# Calculated maximum zone-centre phonon frequency without LO shift, minimum direct gap and minimum optical phonon frequency of crystals of four elements

We list below the maximum zone-centre phonon frequency without LO shift, minimum direct gap and minimum optical phonon frequency of 10 crystals of four elements. None of these numbers is measured: all come from PBEsol calculations run in VASP 6.6.1.

```
crystal	structure	max. phonon at Γ, no LO shift (cm⁻¹)	minimum direct gap (eV)	min. optical phonon at Γ (cm⁻¹)
BeCd2HgSe4	Pmm2	472	0.4	25.6
BaCaAsI	Pmm2	233	0.9	17.4
ZrHfSeO3	Pmm2	609	1.0	53.2
TiCdAsP	R3m	428	1.1	48.5
Al3InAs2P2	Pmm2	426	1.3	59.8
HfSi2SnO8	Pmmm	926	1.9	-210.1
Ca2TaBiO6	Pmm2	798	2.0	-138.5
YAl2GaN4	P3m1	786	2.3	62.4
NaIO2F2	Cmcm	828	4.3	44.2
Li6PBrO5	F-43m	1004	5.3	88.7
```

As a rule of thumb, a higher maximum zone-centre phonon frequency without LO shift goes with a larger minimum direct gap in this table, with some exceptions. BeCd2HgSe4 and Al3InAs2P2 go against the tendency. Although the maximum zone-centre phonon frequency without LO shift of BeCd2HgSe4 is higher (472 cm⁻¹ versus 426 cm⁻¹), its minimum direct gap is smaller than that of Al3InAs2P2 (0.4 eV versus 1.3 eV).

When you read the phonon frequencies below, look first for negative numbers. By convention these denote imaginary frequencies, which show that the structure in this form is not stable.